Comparing density of states near the Fermi level and work function across sheets that contain sulfur

I calculated the density of states near the Fermi level and work function of 7 sheets that contain sulfur with LDA. The program used was GPAW. The results are collected in the table. The atomic positions and cells were relaxed with r2SCAN+D3(BJ) beforehand.

| crystal | form | DOS within 0.2 eV of the Fermi level (states/eV per atom) | work function (eV) |
|---|---|---|---|
| ReWS4 | single layer | 0.6 | 4.5 |
| TaS2 | 2 layers | 0.5 | 5.3 |
| VWS4 | single layer | 0.5 | 6.1 |
| ReW2S6 | single layer | 0.5 | 4.1 |
| TaWS4 | 2 layers | 0.4 | 6.2 |
| ReMoS4 | 2 layers | 0.5 | 4.7 |
| TaWMo2S8 | 2 layers | 0.3 | 6.1 |

Most crystals with a higher density of states near the Fermi level show a smaller work function. This does not have to hold for every pair. Comparing ReWS4 and ReW2S6 shows an exception. The density of states near the Fermi level is higher for ReWS4 (0.6 states/eV per atom) than for ReW2S6 (0.5 states/eV per atom). The work function, however, is larger for ReWS4 (4.5 eV) than for ReW2S6 (4.1 eV).